Calculated density of states near the Fermi level, Fermi velocity, density and lattice parameter a for crystals with the antifluorite structure

The table lists the density of states near the Fermi level, Fermi velocity, density and lattice parameter a of 8 crystals with the antifluorite structure, calculated with HSE06 in the unnamed plane-wave code.

```
crystal,DOS within 0.2 eV of the Fermi level (states/eV per atom),mean Fermi velocity (×10⁵ m/s),density (g/cm³),a (Å)
Cu2O,0.6,1.108,7.073,5.12
In2Rh,0.4,10.548,8.757,6.32
In2Pt,0.3,13.234,10.737,6.40
In2Pd,0.3,13.574,8.505,6.40
In2Ag,0.3,14.591,7.591,6.66
Cd2Pt,0.3,12.693,10.592,6.41
Hg2C,0.2,6.016,12.822,5.98
Sn2C,0.2,9.548,6.648,6.29
```

A larger lattice parameter a generally went together with a higher Fermi velocity. Against this tendency, the Fermi velocity of Cd2Pt (12.693 ×10⁵ m/s) was lower than that of In2Pd (13.574 ×10⁵ m/s), even though its lattice parameter a was larger (6.41 Å against 6.40 Å). In2Ag had the largest lattice parameter a in the table (6.66 Å), and Cu2O had the smallest lattice parameter a (5.12 Å). Of the entries, 4 contain indium. Their mean lattice parameter a was 6.45 Å, compared with 5.95 Å for the others.